Given below: substitution energy and distance to the site's neighbours of 11 cobalt-doped crystals. All values were calculated with SevenNet-l3i5, using SevenNet.

| crystal | crystal structure | defect | substitution energy (eV) | mean distance to neighbours (Å) |
|---|---|---|---|---|
| Ag | fcc | Co-doped, cell of 27 atoms | 1.3 | 2.90 |
| YPtBi | half-Heusler | Co-doped, cell of 24 atoms | 1.7 | 2.85 |
| NbCuPd6 | P4/mmm | Co-doped, cell of 32 atoms | 0.9 | 2.78 |
| Bi | R-3m | Co-doped, cell of 32 atoms | 1.5 | 2.77 |
| PtIr7 | Cmmm | Co-doped, cell of 32 atoms | -0.6 | 2.71 |
| Ru | fcc | Co-doped, cell of 27 atoms | 0.2 | 2.70 |
| FeNi | P4/mmm | Co-doped, cell of 32 atoms | 0.1 | 2.50 |
| ZrCuSiP | P4/nmm | Co-doped, cell of 32 atoms | -0.6 | 2.44 |
| Al4CuPt | P4/mmm | Co-doped, cell of 24 atoms | -0.7 | 2.41 |
| RbNiCl3 | P6_3/mmc | Co-doped, cell of 30 atoms | -0.2 | 2.41 |
| Cu3PSe4 | Pmn2_1 | Co-doped, cell of 32 atoms | 0.4 | 2.31 |

Distance to the site's neighbours and substitution energy mostly rise together: a larger distance to the site's neighbours usually means a higher substitution energy. This does not hold for Co-doped PtIr7 and Co-doped Cu3PSe4. The distance to the site's neighbours of Co-doped PtIr7, 2.71 Å, exceeds the 2.31 Å of Co-doped Cu3PSe4, but the substitution energy of Co-doped PtIr7 is lower: -0.6 eV against 0.4 eV. Defects: neutral. Reference for exchanged atoms: the pure elements.